Crystals of two elements: minimum direct gaps from calculation

Quantum ESPRESSO 7.5 calculations at the PBEsol+D3(BJ) level supplied the minimum direct gaps of the 8 crystals of two elements collected here. The atomic positions and cell shapes were taken from r2SCAN+D3(BJ) relaxations done beforehand. No calculation is behind the mean atomic mass. The formula of each crystal determines it.

\begin{tabular}{lrr}
\hline
crystal & mean atomic mass (u) & minimum direct gap (eV) \\
\hline
CuI (P3m1) & 95.22 & 1.5 \\
HgF (I4/mmm) & 109.79 & 2.4 \\
CdCl2 (R-3m) & 61.10 & 3.5 \\
HgI2 (P4\_2/nmc) & 151.46 & 1.0 \\
BaO (P4/nmm) & 76.66 & 3.5 \\
SrO (P4/nmm) & 51.81 & 3.4 \\
PbO (P4/nmm) & 111.60 & 2.2 \\
CuI (P4/nmm) & 95.22 & 1.4 \\
\hline
\end{tabular}

The 3 crystals that contain iodine have a mean minimum direct gap of 1.3 eV, against 3.0 eV for the rest. Sorting the table by minimum direct gap reveals a broad trend: crystals with a larger minimum direct gap mostly have a lower mean atomic mass. One pair that goes against it is PbO and CuI (P4/nmm). Although PbO has the larger minimum direct gap, 2.2 eV compared with 1.4 eV, its mean atomic mass of 111.60 u is higher than the 95.22 u of CuI (P4/nmm).